The following table holds band gaps of 9 crystals of three elements, as computed with TASK in GPAW 26.7.0. We take structures that were relaxed beforehand with HSE06, not with the method of these calculations. The mean atomic mass is not a calculated result. It follows directly from the formula.

| crystal | structure | mean atomic mass (u) | band gap (eV) |
|---|---|---|---|
| GaAuS2 | I-42d | 82.7 | 0.950 |
| CaZrO3 | I4/mcm | 35.9 | 5.014 |
| CdTiO3 | I4/mcm | 41.7 | 2.872 |
| SnSeS | I2_12_12_1 | 76.6 | 2.855 |
| AlCuO2 | R-3m | 30.6 | 2.656 |
| AgInTe2 | I-42d | 119.5 | 1.068 |
| BaMoO4 | I4_1/a | 49.5 | 5.044 |
| CaPbP2 | I-42d | 77.3 | 1.533 |
| Mg5TeSe4 | I4/m | 56.5 | 3.641 |

Among these crystals, BaMoO4 shows the largest band gap (5.044 eV), while GaAuS2 shows the smallest (0.950 eV). The table shows the mean atomic mass mostly running against the band gap: larger band gap, lower mean atomic mass. Not every pair follows the pattern. For BaMoO4 and AlCuO2, the band gaps are 5.044 eV and 2.656 eV, so BaMoO4 has the larger band gap, yet the mean atomic masses are 49.5 u and 30.6 u, and the mean atomic mass of BaMoO4 is the higher one.